### Worked example: the shear modulus, Poisson's ratio and elastic constant C11 of crystals that contain ruthenium

In this example we consider 17 crystals that contain ruthenium. For each of them the shear modulus, Poisson's ratio and elastic constant C11 were calculated at the PET-OMAD-S level using UPET, and the results are collected in the following table.

```
crystal                shear modulus (GPa)  Poisson's ratio  C11 (GPa)
NbAlAgRu (F-43m)                     16.35             0.45      179.4
Ru3Mo2 (P3m1)                        34.46             0.44      409.5
LiZn2Ru (Heusler)                    42.39             0.34      139.8
AlRu (NiAs type)                     54.68             0.36      232.3
AlCuRu (I4mm)                        56.46             0.36      203.2
NbRuSb (half-Heusler)                61.14             0.34      251.4
Ru3Si2 (P-3m1)                       68.30             0.36      337.0
TaNbRu2 (P4/mmm)                     75.80             0.36      376.3
TiTaRu2 (Heusler)                    76.67             0.35      316.3
AlRu (P2_13)                         77.00             0.32      289.8
Ga2CoRu (Heusler)                    84.64             0.31      289.4
RuSi (P2_13)                         90.72             0.31      285.0
RuO2 (rutile)                        91.99             0.34      289.9
Al3CoNiRu (P4mm)                     96.09             0.27      254.9
TaRuWMo (F-43m)                     100.98             0.33      387.3
TaAlRu2 (P4/mmm)                    125.88             0.27      406.7
CuRu3 (P-6m2)                       128.09             0.29      466.1
```

When we compare shear modulus and Poisson's ratio, we find that they tend to move in opposite directions: a higher shear modulus mostly goes with a lower Poisson's ratio. Not every crystal fits this picture. For TaNbRu2 the shear modulus is 75.80 GPa, which is higher than the 42.39 GPa of LiZn2Ru, but for LiZn2Ru the Poisson's ratio is 0.34, and that of TaNbRu2, 0.36, is higher.

The shear modulus ranges from 16.35 GPa for NbAlAgRu to 128.09 GPa for CuRu3. If we separate the 3 crystals that contain niobium from the rest, we find an average shear modulus of 51.10 GPa for this group and 80.60 GPa for the remaining crystals.